# Volume per atom and density of crystals of space group Cm that contain phosphorus

We calculated the volume per atom and density of 12 crystals of space group Cm that contain phosphorus with PET-OMAD-S+D3(BJ), using UPET 0.3.1, and the results are collected in the following table. The mean atomic mass was obtained from the formula and not from the calculations.

```
crystal        volume per atom (Å³)  density (g/cm³)  mean atomic mass (u)
In4Sb3P                       30.94              5.7                   107
In6SbAsP4                     26.38              5.3                    84
ScGa2In3P6                    22.94              4.3                    60
Al4In2As3P3                   22.55              4.0                    55
Al3Ga2InAs3P3                 21.69              4.2                    54
Al6SbAsP4                     21.48              3.1                    40
Ga6SbAsP4                     21.06              4.9                    62
Al2AsP                        21.05              3.2                    40
AlGa5P6                       19.62              4.0                    47
TaNb3P4                       15.01              8.1                    73
GaB5P2N4                      12.17              2.7                    20
B6P5N                         10.27              3.1                    19
```

Crystals with a higher mean atomic mass tend to have a higher density as well. One departure from the trend involves In4Sb3P and TaNb3P4: In4Sb3P has the higher mean atomic mass of the two (107 u versus 73 u) but the lower density (5.7 g/cm³ versus 8.1 g/cm³). Density equals the mean atomic mass divided by the volume per atom. For In4Sb3P, the heavier atoms are outweighed by a volume per atom of 30.94 Å³, compared with 15.01 Å³ for TaNb3P4, and In4Sb3P is therefore the less dense crystal. The highest density in the table is that of TaNb3P4, at 8.1 g/cm³, whereas GaB5P2N4, at 2.7 g/cm³, has the lowest. The density increases with each step down the group, as seen in the series Al6SbAsP4 3.1 g/cm³, Ga6SbAsP4 4.9 g/cm³, In6SbAsP4 5.3 g/cm³.